We calculate the band gaps of 8 crystals of space group I-4m2. We use PBE and run the calculations in VASP 6.6.1. The table below shows the results. Before these calculations we relax all structures with PBEsol. The mean atomic mass is not a calculated result. It follows from the formula alone.

| crystal | mean atomic mass (u) | band gap (eV) |
|---|---|---|
| GeSb2Se4 | 90.29 | 0.000 |
| WMoGe | 117.47 | 0.000 |
| Ge5C | 62.53 | 0.000 |
| In2BAs3 | 77.54 | 0.000 |
| Ga2BAs3 | 62.50 | 0.537 |
| Lu2ScInN4 | 70.72 | 0.612 |
| Al2BAs3 | 48.26 | 0.784 |
| ZrHf2SiO8 | 50.36 | 4.297 |

- Replace one element by the next one down its group: Al2BAs3 0.784 eV, Ga2BAs3 0.537 eV, In2BAs3 0.000 eV. The band gap decreases at each step.
- The mean atomic mass and the band gap tend to move in opposite directions. A higher mean atomic mass usually goes with a smaller band gap.
- An exception is Lu2ScInN4 against Ge5C. Its mean atomic mass is higher (70.72 u against 62.53 u), yet its band gap is larger (0.612 eV against 0.000 eV).
- Group the crystals. Those that contain germanium (3 of them) average 0.000 eV in band gap. The remaining ones average 1.246 eV.